**Properties of crystals of three elements: density of states near the Fermi level and Fermi velocity**

Calculations with PBE in FLEUR supplied the density of states near the Fermi level and Fermi velocity shown below for 8 crystals of three elements. The geometries were taken from an earlier relaxation with PBEsol. The column of mean atomic mass is fixed by the formula of each crystal and is not a computed result.

```
crystal  structure  DOS within 0.2 eV of the Fermi level (states/eV per atom)  mean atomic mass (u)  mean Fermi velocity (×10⁵ m/s)
TaRhRu2     P4/mmm                                                      0.951                 121.5                           4.719
NbWMo2        P2/m                                                      0.459                 117.2                           7.560
Zn2InHg      F-43m                                                      0.353                 111.5                          16.129
FeNiSe2      P-3m1                                                      1.055                  68.1                           2.581
FeCoNi        Imm2                                                      1.097                  57.8                           2.510
Al2CuAg      P-6m2                                                      0.312                  56.3                           8.295
Al2CuRh    Heusler                                                      0.352                  55.1                           8.455
TiAl2Ag      P-6m2                                                      0.463                  52.4                           3.943
```

As a rule, though not without exceptions, the crystals whose Fermi velocity is higher have the lower density of states near the Fermi level. The tendency does not hold for Zn2InHg and Al2CuAg. With a Fermi velocity of 16.129 ×10⁵ m/s, Zn2InHg exceeds Al2CuAg (8.295 ×10⁵ m/s), while its density of states near the Fermi level of 0.353 states/eV per atom is higher than the 0.312 states/eV per atom of Al2CuAg. The Fermi velocity ranges from 2.510 ×10⁵ m/s for FeCoNi to 16.129 ×10⁵ m/s for Zn2InHg.